For 14 point defects in crystals that contain titanium, the distance to the site's neighbours and change in volume per atom were calculated with MACE-MPA-0 in MACE. The results follow.

<table>
<tr><th>crystal</th><th>crystal structure</th><th>defect</th><th>mean distance to neighbours (Å)</th><th>change in volume (%)</th></tr>
<tr><td>TiPd2MoSi4</td><td>P4/mmm</td><td>Au-doped, cell of 32 atoms</td><td>2.85</td><td>0.80</td></tr>
<tr><td>Ti3Ga</td><td>P6_3/mmc</td><td>Mn-doped, cell of 24 atoms</td><td>2.82</td><td>-1.82</td></tr>
<tr><td>Ti4Al7Co</td><td>Pmmm</td><td>7.14% Zn</td><td>2.80</td><td>-0.30</td></tr>
<tr><td>TiSi2</td><td>Cmcm</td><td>Al-doped, cell of 30 atoms</td><td>2.77</td><td>0.22</td></tr>
<tr><td>ZrHf2TiSi8</td><td>Pm</td><td>As-doped, cell of 24 atoms</td><td>2.71</td><td>0.80</td></tr>
<tr><td>TiSi</td><td>Pnma</td><td>12.5% Sc</td><td>2.68</td><td>2.72</td></tr>
<tr><td>TiPtGe</td><td>half-Heusler</td><td>In-doped, cell of 24 atoms</td><td>2.67</td><td>1.38</td></tr>
<tr><td>ZrHfTi2N4</td><td>C2/m</td><td>Bi-doped, cell of 32 atoms</td><td>2.38</td><td>4.58</td></tr>
<tr><td>HfTiN2</td><td>P4/mmm</td><td>Zr-doped, cell of 32 atoms</td><td>2.25</td><td>0.44</td></tr>
<tr><td>Ti4AlGaC2</td><td>P-6m2</td><td>B-doped, cell of 32 atoms</td><td>2.17</td><td>0.89</td></tr>
<tr><td>Hf2TiN3</td><td>P2/m</td><td>C-doped, cell of 24 atoms</td><td>2.15</td><td>0.34</td></tr>
<tr><td>HfTi5N6</td><td>C2/m</td><td>C-doped, cell of 24 atoms</td><td>2.15</td><td>0.36</td></tr>
<tr><td>TiTaAlC</td><td>P-3m1</td><td>Mo-doped, cell of 32 atoms</td><td>2.14</td><td>-0.15</td></tr>
<tr><td>Ti2GaCuO6</td><td>R3</td><td>Co-doped, cell of 40 atoms</td><td>2.03</td><td>0.02</td></tr>
</table>

Knowing the change in volume per atom of a crystal in this table says little about its distance to the site's neighbours. Of all entries, Au-doped TiPd2MoSi4 has the largest distance to the site's neighbours, at 2.85 Å. Co-doped Ti2GaCuO6 has the smallest, at 2.03 Å.